Electron affinity and band gap of films that contain germanium

We calculated the electron affinity and band gap of 11 films that contain germanium with revPBE, using SIESTA 5.4.2, and the results are collected in the following table. The crystal structures had previously been relaxed with PBEsol.

```
crystal	crystal structure	film	electron affinity (eV)	band gap (eV)
MgGeO3(100)	C2/m	12.4 Å	4.510	3.13
Ge2Sb2Te5(010)	Cm	6.0 Å	3.623	0.48
Si2GeC(100)	Pmn2_1	10.1 Å	4.384	0.30
ZnBeGeSnP4(100)	I-4	13.5 Å	4.599	0.15
TiGe2O6(001)	C2	11.6 Å	4.601	3.48
GeTe(11-20)	R3m	12.5 Å	3.812	0.63
SiGeO4(001)	P-42_1m	11.2 Å	5.243	0.90
Si4GeC3(010)	Cm	8.0 Å	4.059	0.57
Si2Ge3Sn(11-20)	P3m1	6.1 Å, H-capped	2.937	1.65
Si3Ge(010)	Cc	6.7 Å, H-capped	3.541	0.65
CdGeP2(110)	I-42d	4.0 Å	4.117	1.29
```

The electron affinity ranges from 2.937 eV for Si2Ge3Sn(11-20) to 5.243 eV for SiGeO4(001). A comparison of the electron affinity with the band gap reveals no clear trend for the crystals listed.